### Elemental crystals and their density and volume per atom

The table below covers 8 elemental crystals. The density and volume per atom in it were calculated with r2SCAN+D4, using VASP 6.6.1.

```
crystal  structure  density (g/cm³)  volume per atom (Å³)
Sb          I4/mmm             7.41                  27.3
Nb             bcc             8.56                  18.0
Re             hcp            21.14                  14.6
Ni             bcc             9.27                  10.5
K              fcc             0.86                  75.9
Cd            R-3m             8.68                  21.5
Cd             fcc             8.70                  21.5
Rh        P6_3/mmc            12.51                  13.7
```

Among these crystals, Re has the highest density, 21.14 g/cm³, while K has the lowest, 0.86 g/cm³. If you sort by volume per atom, the density mostly goes down, so a larger volume per atom tends to come with a lower density. Not every crystal fits, though. Re has a volume per atom of 14.6 Å³ against 10.5 Å³ for Ni, but its density, at 21.14 g/cm³, is higher than the 9.27 g/cm³ of Ni. Why is Re denser than Ni when its atoms take up more room? Because its mean atomic mass is 186.21 u, against 58.69 u for Ni. Density is mass over volume, so the heavier atoms more than make up for the extra space.